### Overview of band gaps in crystals of space group R3

The table lists the band gaps of 18 crystals of space group R3, calculated with mBJ in VASP. The crystal structures were relaxed with PBE before these calculations. Unlike the other columns, the mean atomic mass follows from the formula alone.

| crystal | band gap (eV) | mean atomic mass (u) |
|---|---|---|
| NaTa2Ag3Sb2O12 | 1.98 | 57 |
| Zr3Sn3N8 | 2.04 | 53 |
| LiNb2AgO6 | 2.21 | 40 |
| ZrTiMn2O6 | 2.38 | 34 |
| MgSn2PbO6 | 2.93 | 56 |
| ZnCdSn2O6 | 3.03 | 51 |
| HfCd2SnO6 | 3.18 | 62 |
| Zr3Si3N8 | 3.20 | 34 |
| Li2WSnO6 | 3.79 | 41 |
| LuAl2BiO6 | 3.99 | 53 |
| Li2NbPO6 | 4.20 | 23 |
| Ca2TiGeO6 | 4.37 | 30 |
| MgZr2ZnO6 | 5.24 | 37 |
| MgZnSiGeO6 | 5.25 | 29 |
| Sc3AlO6 | 5.51 | 26 |
| Sc3InO6 | 5.57 | 35 |
| Sc3GaO6 | 5.58 | 30 |
| Al3GaO6 | 6.38 | 25 |

Al3GaO6 shows the largest band gap in the table (6.38 eV). The smallest band gap belongs to NaTa2Ag3Sb2O12 (1.98 eV). The band gap mostly decreases as the mean atomic mass increases, with some exceptions. Compare LuAl2BiO6 and ZrTiMn2O6: the mean atomic mass is 53 u for LuAl2BiO6 and 34 u for ZrTiMn2O6, so LuAl2BiO6 has the higher mean atomic mass. Its band gap is nevertheless larger, at 3.99 eV against 2.38 eV. Of the crystals listed, 3 contain scandium. Their mean band gap is 5.55 eV, while the others average 3.61 eV. For Sc3AlO6 5.51 eV, Sc3GaO6 5.58 eV, Sc3InO6 5.57 eV, where only one element changes down a group, the band gap neither rises nor falls consistently.